Surface energy, electron affinity, band gap and ionisation energy of films with (110) faces

The table that follows gathers 9 films with (110) faces together with their surface energy, electron affinity, band gap and ionisation energy. The values are not measured but calculated, with r2SCAN as implemented in GPAW 26.7.0.

| crystal | crystal structure | film | surface energy (J/m²) | electron affinity (eV) | band gap (eV) | ionisation energy (eV) |
|---|---|---|---|---|---|---|
| HfSnO4(110) | I4_1md | 4.8 Å | 1.473 | 5.12 | 2.969 | 8.1 |
| SnS2(110) | I-42d | 11.7 Å | 0.602 | 4.85 | 1.927 | 6.8 |
| ZnS(110) | zinc blende | 7.7 Å | 0.540 | 3.32 | 3.013 | 6.3 |
| Cd3SeS2(110) | Cmc2_1 | 6.3 Å | 0.413 | 3.93 | 2.322 | 6.2 |
| ZnSe(110) | zinc blende | 10.0 Å | 0.427 | 3.62 | 2.322 | 5.9 |
| ZnTe(110) | zinc blende | 12.8 Å | 0.322 | 3.26 | 2.159 | 5.4 |
| AlSb(110) | zinc blende | 13.1 Å | 0.655 | 4.13 | 0.969 | 5.1 |
| InSb(110) | zinc blende | 9.2 Å | 0.443 | 3.80 | 0.993 | 4.8 |
| TiRhAs(110) | half-Heusler | 8.2 Å | 1.811 | 3.97 | 0.211 | 4.2 |

Looking down the table, I see that the crystals with a larger band gap mostly show a higher ionisation energy too. I note an exception in ZnSe(110) and SnS2(110). Although ZnSe(110) has a larger band gap (2.322 eV) than SnS2(110) (1.927 eV), its ionisation energy of 5.9 eV is lower than the 6.8 eV found for SnS2(110).